This table records the calculated elastic constant C11, formation energy and elastic constant C13 for 14 crystals that contain antimony. All calculations were done with rVV10 in the unnamed code.

```
crystal              C11 (GPa)  formation energy (eV/atom)  C13 (GPa)
Bi5SbTe7Se2 (P3m1)       70.61                       −0.24      24.86
GeBi3SbTe7 (P3m1)        72.04                       −0.18      25.12
GeBi2Sb2Te7 (P-3m1)      72.69                       −0.16      24.88
ScGeSnSbTe5 (P3m1)       73.48                       −0.44      26.98
GeBiSbTe4 (R-3m)         74.11                       −0.15      23.88
SnSb2Te2Se2 (R3m)        75.16                       −0.25      24.80
Sb2Te2Se (R-3m)          76.53                       −0.18      22.61
Sb2TeSe2 (R-3m)          78.58                       −0.18      25.32
Ge2Sb2Te5 (P-3m1)        79.41                       −0.11      24.56
ScSn2SbSe5 (P3m1)        80.65                       −0.72      27.94
PbSb2Te2S2 (R-3m)        81.81                       −0.35      25.36
GeSb2Se4 (R3m)           84.37                       −0.25      25.12
InGe2SbS5 (P3m1)         86.29                       −0.46      26.82
Sc5InSbN5 (P3m1)        155.99                       −1.28      86.05
```

A higher formation energy tended to go with a lower elastic constant C13 in this set. Against this tendency, GeBi3SbTe7 had a higher formation energy than SnSb2Te2Se2 (−0.18 eV/atom against −0.25 eV/atom) but an elastic constant C13 that was higher (25.12 GPa against 24.80 GPa). Likewise, Sb2Te2Se had an elastic constant C13 of 22.61 GPa while GeBi2Sb2Te7 had one of 24.88 GPa, which was higher, even though GeBi2Sb2Te7 had the higher formation energy (−0.16 eV/atom against −0.18 eV/atom). Splitting the table gave a mean formation energy of −0.81 eV/atom for the 3 crystals that contain scandium and of −0.23 eV/atom for the rest.